I calculated the minimum optical phonon frequency and formation energy of 8 crystals of space group P-6m2 that contain nitrogen with PET-OMat-S, running UPET, and set out the values in the table below.

\begin{tabular}{lrr}
\hline
crystal & min. optical phonon at Γ (cm⁻¹) & formation energy (eV/atom) \\
\hline
TaVN2 & 213.94 & -1.1600 \\
Ti4TaN5 & 89.79 & -1.4415 \\
TaCoN2 & -35.08 & -0.3505 \\
Ta2VRu2N5 & -165.55 & -0.3831 \\
Li6BiN & -218.24 & -0.2319 \\
GaAlN2 & -311.44 & -0.7782 \\
InB3N4 & -583.75 & 0.5632 \\
ScBN2 & -697.64 & -0.1525 \\
\hline
\end{tabular}

The formation energy ranges from -1.4415 eV/atom for Ti4TaN5 to 0.5632 eV/atom for InB3N4. A higher formation energy goes, in most cases, with a lower minimum optical phonon frequency. I note an exception in TaCoN2 and GaAlN2. Although TaCoN2 has a higher formation energy (-0.3505 eV/atom) than GaAlN2 (-0.7782 eV/atom), its minimum optical phonon frequency of -35.08 cm⁻¹ is higher than the -311.44 cm⁻¹ found for GaAlN2. The 4 crystals that contain tantalum have a mean formation energy of -0.8338 eV/atom, the others one of -0.1498 eV/atom.

In the table of phonon frequencies, a negative entry stands for an imaginary frequency. Where one appears, I take it to mean that the structure is not stable in this form.